We calculated the minimum direct gaps of 12 crystals of four elements with RPBE, using GPAW 26.7.0. The results are collected in the table. The calculations used structures that had first been relaxed with PBE. The mean atomic mass is given by the formula of each crystal and was not computed.

| crystal | structure | minimum direct gap (eV) | mean atomic mass (u) |
|---|---|---|---|
| BaSrZr2O6 | Amm2 | 3.6 | 50.34 |
| KZr2BiO6 | Pmm2 | 3.4 | 52.65 |
| KTi2BiO6 | Pmm2 | 3.1 | 43.98 |
| GaIn2BiO6 | R3 | 2.4 | 60.43 |
| Ba2ZrTiO6 | P4mm | 2.1 | 50.97 |
| CsGaTeSe | Fmmm | 1.9 | 102.30 |
| NaLaHf2S6 | Amm2 | 1.5 | 71.12 |
| AlInCu2O4 | P-3m1 | 1.3 | 41.61 |
| TaAu3Se3S | R3m | 1.1 | 130.10 |
| AlInAsP | Pmm2 | 1.0 | 61.92 |
| Sc2Ge3Te3Se3 | C2/m | 0.6 | 84.32 |
| Al3Ga2In3N8 | P3m1 | 0.6 | 42.31 |

For this set of crystals, the mean atomic mass and the minimum direct gap appear to vary independently of each other. Although BaSrZr2O6 and Ba2ZrTiO6 agree closely in mean atomic mass (50.34 u, 50.97 u), they differ clearly in minimum direct gap (3.6 eV, 2.1 eV).